**Crystals that contain carbon compared by density and formation energy**

Calculations with PBE in VASP give the density and formation energy shown here. The set holds 12 crystals that contain carbon.

```
crystal       structure  density (g/cm³)  formation energy (eV/atom)
HfWC2              Pmm2           13.653                     -0.0902
TiC           rock salt            4.885                     -0.8901
Nb4C5              I4/m            6.556                     -0.0941
Ti4CN3             Cmmm            5.236                     -1.5508
Si3GeC2           I-4m2            3.741                      0.1727
GeSnPbC            P3m1            7.327                      0.7332
HfTa3As2C2         P3m1           12.509                     -0.3135
YGa2Ni2C         I4/mmm            6.447                     -0.2391
Al3Ni9C          P4/mmm            7.122                     -0.3688
Si2GeSn3C6           Cm            5.636                      0.4795
Hf3C2          P6_3/mmc           12.163                     -0.7877
Zr3Hf2NbC3N3       P31m            9.110                     -1.1716
```

Density and formation energy do not follow each other in any clear way in this set. With PBE, volumes tend to be slightly too large. The densities are then slightly too low.